The table lists the band gap and ionisation energy of 17 films with (010) faces. All values were calculated with r2SCAN in VASP. A separate relaxation with PBE gave the crystal structures used here.

| crystal | crystal structure | film | band gap (eV) | ionisation energy (eV) |
|---|---|---|---|---|
| Al2O3(010) | Pnnm | 9.7 Å | 3.7 | 7.822 |
| ZrTiO4(010) | P2_12_12 | 5.1 Å | 3.3 | 7.031 |
| Li2AlGaO4(010) | C2/m | 7.2 Å | 3.1 | 6.116 |
| Ga3In2P5(010) | Cm | 4.0 Å | 2.1 | 5.741 |
| Sc2Se3(010) | Pnma | 7.6 Å | 1.9 | 6.469 |
| Al4InAs2P3(010) | Cm | 8.0 Å | 1.6 | 5.760 |
| SnPbTeS(010) | Cm | 4.4 Å | 1.5 | 4.893 |
| Al3AsP2(010) | Imm2 | 17.8 Å | 1.3 | 5.736 |
| Ge2TeS(010) | Cm | 12.1 Å | 1.1 | 5.153 |
| Al5GaSb6(010) | Cm | 19.8 Å | 0.9 | 4.989 |
| Si2Ge2SnC(010) | Cm | 3.7 Å | 0.9 | 5.018 |
| Ge3TeSeS(010) | Cm | 8.0 Å | 0.9 | 5.106 |
| Al2GaP3(010) | Imm2 | 5.8 Å | 0.9 | 5.791 |
| Si4GeC3(010) | Cm | 6.4 Å | 0.8 | 5.063 |
| Pb5TeS4(010) | C2/m | 6.5 Å | 0.4 | 4.593 |
| B2AsN(010) | C2/m | 6.6 Å | 0.3 | 5.110 |
| Nb2Se3(010) | P2_1/m | 3.4 Å | 0.2 | 4.823 |

Crystals with a larger band gap mostly have a higher ionisation energy as well. An exception is SnPbTeS(010). Its band gap of 1.5 eV is larger than the 0.3 eV of B2AsN(010). Its ionisation energy of 4.893 eV is lower than the 5.110 eV of B2AsN(010).